For 7 crystals with the Heusler structure that contain aluminium, the table gives the longitudinal speed of sound, elastic constant C44 and bulk modulus as calculated with PBEsol in VASP 6.6.1.

```
crystal  longitudinal speed of sound (km/s)  C44 (GPa)  bulk modulus (GPa)
Lu2MgAl                                 3.9       69.7               62.25
HfAlCu2                                 4.8       75.6              146.79
ScAlPd2                                 5.2       58.1              145.91
ZrAlCu2                                 5.5       68.4              140.84
TiAlCu2                                 6.1      109.4              148.32
AlCo2Ru                                 6.2      141.2              216.61
AlGaCo2                                 6.5      141.1              198.64
```

No crystal in the table exceeds the longitudinal speed of sound of AlGaCo2 (6.5 km/s), and none falls below that of Lu2MgAl (3.9 km/s). As a tendency, crystals whose longitudinal speed of sound is higher also have a higher bulk modulus. A counterexample is ZrAlCu2, whose longitudinal speed of sound of 5.5 km/s is higher than the 4.8 km/s of HfAlCu2, while its bulk modulus, 140.84 GPa, is lower than the 146.79 GPa found for HfAlCu2.